The following table gives the longitudinal speed of sound, elastic constant C44 and volume per atom of 15 crystals that contain strontium. Every value in it was calculated with MACE-MPA-0 in MACE.

```
crystal       structure  longitudinal speed of sound (km/s)  C44 (GPa)  volume per atom (Å³)
Ba2Sr7            P-3m1                                 2.4          4                56.016
K5Sr2Bi3         I4/mmm                                 2.6          8                44.770
SrPbSe2            R-3m                                 3.5         33                30.960
SrAl2       cubic Laves                                 5.3         35                23.589
Sr2TiIrS6          I4/m                                 5.0         24                21.045
SrEu3O4           Pm-3m                                 4.7         58                16.778
SrCaZr2O6         Fm-3m                                 7.7         66                14.592
Sr2Hf3PbO9       P4/mmm                                 5.9         78                14.252
SrSn2PbO6         Fm-3m                                 5.6         73                13.904
SrCaNb2O6        P4/mmm                                 7.3         42                13.365
Sr3Ru2SnO9       P4/mmm                                 6.4         68                13.063
Sr2TiReO6         Fm-3m                                 6.4         66                12.614
SrHfFe2O6            R3                                 5.8         47                12.291
SrGe2PbO6         Fm-3m                                 6.3        139                11.771
SrZrAl2O6        P4/mmm                                 8.1        134                10.315
```

Where the longitudinal speed of sound is higher, the volume per atom is mostly smaller. Not every pair fits. For SrCaZr2O6 and SrHfFe2O6 the longitudinal speed of sound is 7.7 km/s and 5.8 km/s, the volume per atom 14.592 Å³ and 12.291 Å³, so SrCaZr2O6 has the larger volume per atom in spite of its higher longitudinal speed of sound. Likewise, SrCaNb2O6 has a higher longitudinal speed of sound than SrGe2PbO6, at 7.3 km/s compared with 6.3 km/s, while its volume per atom, 13.365 Å³, is larger than that of SrGe2PbO6, which is 11.771 Å³. I find the highest longitudinal speed of sound for SrZrAl2O6, at 8.1 km/s, and the lowest for Ba2Sr7, at 2.4 km/s.